## Table of ionisation energy and minimum direct gap for films with (001) faces that contain nitrogen

The table covers 15 films with (001) faces that contain nitrogen. Their ionisation energy and minimum direct gap were not measured but calculated, using r2SCAN as implemented in VASP. Before these calculations, all structures were relaxed with PBEsol.

```
crystal        crystal structure                     film  ionisation energy (eV)  minimum direct gap (eV)
ScN(001)               rock salt                    6.7 Å                     3.6                     0.50
Sc2GaN3(001)              I4/mmm                   13.2 Å                     3.6                     0.66
YScInN3(001)                   –   10 Å, Y at the surface                     2.9                     0.81
Ta2SbN5(001)                   –  10 Å, Sb at the surface                     5.2                     0.86
Sc2InN3(001)                   –  10 Å, Sc at the surface                     3.8                     0.96
Li4HN(001)                     –  10 Å, Li at the surface                     2.4                     1.42
Li3AgHN(001)                   –  10 Å, Ag at the surface                     4.8                     1.45
AlGaInN3(001)               P2_1                    4.9 Å                     6.1                     1.68
Ta3N5(001)                     –  10 Å, Ta at the surface                     4.8                     1.72
TiMoN2O2(001)               C2/m                   18.9 Å                     6.6                     1.87
AlNO4(001)                  P2_1                    7.9 Å                     8.6                     2.10
TaNO(001)                 P2_1/c                   10.2 Å                     7.2                     2.15
GaN(001)               rock salt                   12.7 Å                     4.8                     2.23
SiGeN2O(001)                P2_1                    9.6 Å                     6.7                     3.44
AlN(001)               rock salt                    8.1 Å                     5.0                     3.81
```

AlNO4(001) came out with the highest ionisation energy (8.6 eV), while Li4HN(001) had the lowest (2.4 eV). Where the ionisation energy was higher, the minimum direct gap was mostly larger too. AlGaInN3(001) and GaN(001) did not fit this. The ionisation energy of AlGaInN3(001) was higher (6.1 eV against 4.8 eV), but its minimum direct gap, 1.68 eV, was smaller than the 2.23 eV of GaN(001). The mean ionisation energy was 7.3 eV for the 4 crystals that contain oxygen and 4.3 eV for the rest. TiMoN2O2(001) and SiGeN2O(001) showed that a similar ionisation energy (6.6 eV against 6.7 eV) need not mean a similar minimum direct gap: they had 1.87 eV and 3.44 eV.